For 11 crystals of space group P4mm we tabulate the band gaps. These are computed results, obtained with HSEsol using VASP. The geometries used here come from an earlier relaxation with PBEsol. We include the mean atomic mass for comparison, but it is derived from the formula rather than from the calculations.

| crystal | mean atomic mass (u) | band gap (eV) |
|---|---|---|
| CaTiO3 | 27.19 | 3.688 |
| NaTi2BiO6 | 42.37 | 3.678 |
| ZrSnPb2O6 | 72.03 | 3.386 |
| CaSnO2 | 47.70 | 2.329 |
| TiSnO3 | 42.91 | 1.916 |
| SrSnO2 | 59.58 | 1.665 |
| CsNa2CuS2 | 51.09 | 1.407 |
| CsNa2CuTe2 | 82.94 | 1.337 |
| NaAsPI | 63.95 | 1.299 |
| CsNa2CuSe2 | 66.73 | 1.273 |
| SrHfSb2Te2 | 127.47 | 0.000 |

Of the crystals listed, CaTiO3 has the largest band gap (3.688 eV) and SrHfSb2Te2 the smallest (0.000 eV). The mean atomic mass and the band gap tend to move in opposite directions: a higher mean atomic mass mostly goes with a smaller band gap. The trend does not hold for ZrSnPb2O6 and CsNa2CuS2. Although the mean atomic mass of ZrSnPb2O6 is higher (72.03 u against 51.09 u), its band gap of 3.386 eV is larger than the 1.407 eV of CsNa2CuS2. Compare also CsNa2CuTe2 with CsNa2CuSe2. Of the two, CsNa2CuTe2 has the higher mean atomic mass, 82.94 u as opposed to 66.73 u, and yet the larger band gap, 1.337 eV as opposed to 1.273 eV. The mean atomic mass hardly separates NaTi2BiO6 (42.37 u) from TiSnO3 (42.91 u). The band gap, by contrast, does: 3.678 eV against 1.916 eV. Down the group the band gap does not move monotonically: CsNa2CuS2 1.407 eV, CsNa2CuSe2 1.273 eV, CsNa2CuTe2 1.337 eV. If we separate out the 6 crystals that contain oxygen, their mean band gap comes to 2.777 eV, compared with 1.063 eV for the rest.